### Table of outward shift of the neighbours and maximum atomic spin moment for point defects in crystals that contain oxygen

The table lists 9 point defects in crystals that contain oxygen with their outward shift of the neighbours and maximum atomic spin moment. Every value comes from my r2SCAN calculations in VASP.

```
crystal	crystal structure	defect	mean outward shift of neighbours (Å)	max. spin moment of an atom (μB)
Ba2ZrSnO6	P4/mmm	Ba vacancy, cell of 29 atoms	0.09	0.14
BiFeO3	R3c	Bi vacancy, cell of 29 atoms	0.26	3.95
HfSn3O8	Cmmm	Sn vacancy (site 1 of 2), cell of 23 atoms	0.15	0.74
MnCO3	R-3c	Mn vacancy, cell of 39 atoms	0.23	4.57
YClO	P4/nmm	Y vacancy, cell of 23 atoms	0.14	0.54
ZrMnO3	R3c	Zr-on-Mn antisite, cell of 40 atoms	-0.02	4.46
Al2O3	R-3c	Al vacancy, cell of 39 atoms	0.16	0.53
Al2SiO5	P-1	Al vacancy (site 3 of 4), cell of 31 atoms	0.17	0.46
AlGaIn2O6	P-6m2	In vacancy, cell of 29 atoms	0.24	0.35
```

I can't find any clear relation between outward shift of the neighbours and maximum atomic spin moment in this table. I averaged the maximum atomic spin moment separately: 0.45 μB for the 3 crystals that contain aluminium, and 2.40 μB for the rest.